**Calculated maximum atomic spin moments for crystals of space group R-3**

For 6 crystals of space group R-3 I have put together the maximum atomic spin moments below. None of these numbers are measured. They come from LDA calculations run in VASP. Before these calculations, the structures were relaxed with PBE, which is a different method from the one used for the values here. The mean atomic mass is not a result of the calculations. It follows directly from the formula.

```
crystal,mean atomic mass (u),max. spin moment of an atom (μB)
Cs2LiOs2O6,68.11,0.13
Rb2LiOs2O6,59.48,0.34
K2LiOs2O6,51.05,0.35
IrMo3O8,50.67,0.98
Na2LiOs2O6,48.12,0.16
VMnB2O6,22.35,4.13
```

The maximum atomic spin moment is largest for VMnB2O6 (4.13 μB) and smallest for Cs2LiOs2O6 (0.13 μB). As a rough guide, the crystals whose mean atomic mass is higher are mostly the ones whose maximum atomic spin moment is smaller. Compare K2LiOs2O6 with Na2LiOs2O6: the mean atomic mass is 51.05 u for K2LiOs2O6 and 48.12 u for Na2LiOs2O6, so K2LiOs2O6 has the higher mean atomic mass. Even so, its maximum atomic spin moment of 0.35 μB is larger than the 0.16 μB of Na2LiOs2O6. Take Na2LiOs2O6 0.16 μB, K2LiOs2O6 0.35 μB, Rb2LiOs2O6 0.34 μB, Cs2LiOs2O6 0.13 μB. Only one element is replaced each time, by the next one down the same group, yet the maximum atomic spin moment goes up at some steps and down at others.